### Computed change in volume per atom, substitution energy and distance to the site's neighbours for point defects in crystals that contain boron

Calculated values of change in volume per atom, substitution energy and distance to the site's neighbours are given below for 8 point defects in crystals that contain boron. All calculations were performed with PBEsol in Quantum ESPRESSO.

```
crystal,crystal structure,defect,change in volume (%),substitution energy (eV),mean distance to neighbours (Å)
LaB6,Pm-3m,"C-doped, cell of 28 atoms",-1.22,1.36,1.68
In2BP2N,P3m1,"Ge-doped, cell of 24 atoms",4.69,0.14,1.92
B2PN,P3m1,"Ge-doped, cell of 36 atoms",0.43,2.22,1.96
BaLaCuBO5,P4bm,"Ag-doped, cell of 36 atoms",2.27,1.26,2.09
RuB2,Pmmn,"Co-doped, cell of 24 atoms",-1.57,0.78,2.11
BPS4,I-4,"Si-doped, cell of 30 atoms",2.57,0.95,2.13
VBS4,I-4,"Ti-doped, cell of 30 atoms",0.50,-0.17,2.28
YB2,P6/mmm,"Sc-doped, cell of 24 atoms",-2.00,-0.50,2.63
```

Where the distance to the site's neighbours is larger, the substitution energy is usually lower. One exception is given by Ag-doped BaLaCuBO5 and Ge-doped In2BP2N, with values of distance to the site's neighbours of 2.09 Å and 1.92 Å and values of substitution energy of 1.26 eV and 0.14 eV. Here the crystal with the larger distance to the site's neighbours, Ag-doped BaLaCuBO5, has the higher substitution energy. Of the listed crystals, Sc-doped YB2 has the largest distance to the site's neighbours, at 2.63 Å, and C-doped LaB6 the smallest, at 1.68 Å.